**Calculated lattice parameters a across crystals of space group P3m1 that contain lead**

The values of lattice parameters a in the table come from LDA calculations in SIESTA on 14 crystals of space group P3m1 that contain lead. We derive the mean atomic mass from the formula, not from the calculations.

<table>
<tr><th>crystal</th><th>mean atomic mass (u)</th><th>a (Å)</th></tr>
<tr><td>SiPbCO</td><td>65.8</td><td>3.1791</td></tr>
<tr><td>GePbC2</td><td>76.0</td><td>3.2686</td></tr>
<tr><td>GePbCO</td><td>77.0</td><td>3.3034</td></tr>
<tr><td>MoPbSe4</td><td>103.2</td><td>3.5029</td></tr>
<tr><td>Ge2SnPb3C2</td><td>113.7</td><td>3.5695</td></tr>
<tr><td>SnPbCO</td><td>88.5</td><td>3.6366</td></tr>
<tr><td>GePbP2</td><td>85.4</td><td>3.8013</td></tr>
<tr><td>SnPbP2</td><td>97.0</td><td>3.9776</td></tr>
<tr><td>Ge7Pb</td><td>89.5</td><td>4.0907</td></tr>
<tr><td>Ge6SnPb</td><td>95.2</td><td>4.1132</td></tr>
<tr><td>Ge5Sn2Pb</td><td>101.0</td><td>4.2620</td></tr>
<tr><td>Cd4Pb2Te3Se3</td><td>123.6</td><td>4.4044</td></tr>
<tr><td>GeSnPb2</td><td>151.4</td><td>4.5184</td></tr>
<tr><td>CdPbTe2</td><td>143.7</td><td>4.5323</td></tr>
</table>

Where the mean atomic mass is higher, the lattice parameter a is usually larger too. MoPbSe4 and Ge7Pb run against this tendency: MoPbSe4 has the higher mean atomic mass of the two (103.2 u against 89.5 u), yet its lattice parameter a, 3.5029 Å, is smaller than that of Ge7Pb, 4.0907 Å. The 5 crystals that contain carbon have a mean lattice parameter a of 3.3914 Å, the others one of 4.1336 Å. The table places CdPbTe2 at the top in lattice parameter a, with 4.5323 Å, and SiPbCO at the bottom, with 3.1791 Å. Replacing the element by the next one down its group, as in SiPbCO 3.1791 Å, GePbCO 3.3034 Å, SnPbCO 3.6366 Å, increases the lattice parameter a each time.